For 13 point defects in crystals that contain cobalt, the maximum shift of a host atom and maximum atomic spin moment were calculated with PBEsol in the unnamed plane-wave code and are given in the table.

| crystal | crystal structure | defect | max. shift of a host atom (Å) | max. spin moment of an atom (μB) |
|---|---|---|---|---|
| FeCo | P2_1/m | Fe vacancy, cell of 31 atoms | 0.1 | 2.6 |
| HfCoNiSi2 | C2/m | Co-on-Hf antisite, cell of 30 atoms | 0.1 | 0.6 |
| CoRh | WC type | Rh-on-Co antisite, +2% biaxial strain in the (0001) plane, cell of 36 atoms | 0.0 | 1.9 |
| Co9Ge4B2 | I-42m | Co interstitial, cell of 31 atoms | 0.3 | 0.9 |
| MgCoO2 | Pc | Mg interstitial, cell of 33 atoms | 2.9 | 2.2 |
| CrCo3Si4 | R3 | Si vacancy (next to 6 Co, 1 Cr and 6 Si), cell of 31 atoms | 0.1 | 1.3 |
| Fe2CoNiB2 | Fmm2 | C interstitial, cell of 37 atoms | 0.4 | 1.7 |
| TaCo2 | R-3m | Ta vacancy, +1% biaxial strain in the (111) plane, cell of 23 atoms | 0.3 | 0.6 |
| CrCoS2Br2 | – | Br-on-S antisite (site 2 of 2), sheet, cell of 36 atoms | 0.2 | 2.5 |
| Fe2CoNi4Pd | Pmmm | Ni vacancy (site 1 of 3), cell of 31 atoms | 0.0 | 2.9 |
| ZnCoTe2 | P-4m2 | Te vacancy, +3% biaxial strain in the (001) plane, cell of 31 atoms | 0.6 | 1.6 |
| CoNi9Pd2 | P4/mmm | Ni vacancy (site 2 of 4), cell of 47 atoms | 0.1 | 1.8 |
| Co3W | P6_3/mmc | B interstitial, cell of 25 atoms | 0.1 | 0.2 |

The largest maximum atomic spin moment in the table is found for the Ni vacancy in Fe2CoNi4Pd (2.9 μB), the smallest for the B interstitial in Co3W (0.2 μB). No systematic connection between the maximum shift of a host atom and the maximum atomic spin moment can be made out from the values listed. Averaged over the 3 crystals that contain iron, the maximum atomic spin moment is 2.4 μB. Over the other crystals it is 1.4 μB.